Crystals that contain copper: density and elastic constant C11

The table below holds the density and elastic constant C11 for 15 crystals that contain copper. All values are computed with PET-OMat-S in UPET 0.3.1.

| crystal | density (g/cm³) | C11 (GPa) |
|---|---|---|
| K3NaCuCl6 (R-3m) | 2.1 | 18.14 |
| Li2CuPb (F-43m) | 7.0 | 58.94 |
| MgCuSe2 (R3m) | 4.3 | 73.03 |
| CaCuGeSe3 (P-6) | 4.8 | 89.46 |
| InCuSn (half-Heusler) | 7.5 | 93.93 |
| Al2CoCu3 (R-3m) | 5.7 | 105.32 |
| AlCu2Ag (F-43m) | 7.8 | 119.89 |
| Al3NiCu2 (P4/mmm) | 5.8 | 148.28 |
| Ti2CuW (P4/mmm) | 9.2 | 202.84 |
| Nb2CoCuSn2 (P3m1) | 8.8 | 219.32 |
| TiNbAl2Cu4 (P4/mmm) | 6.7 | 229.17 |
| CuPtIr (half-Heusler) | 15.8 | 239.72 |
| CuAgRh (P3m1) | 10.4 | 249.43 |
| Ti2CuRu (P4/mmm) | 7.4 | 265.10 |
| Ni2Cu2Ir (R-3m) | 11.9 | 346.17 |

I find the highest density for CuPtIr (15.8 g/cm³) and the lowest density for K3NaCuCl6 (2.1 g/cm³). On the whole, a higher density goes with a higher elastic constant C11 in this table. This does not hold for AlCu2Ag and TiNbAl2Cu4: AlCu2Ag has the higher density of the two, 7.8 g/cm³ against 6.7 g/cm³, and still the lower elastic constant C11, 119.89 GPa against 229.17 GPa.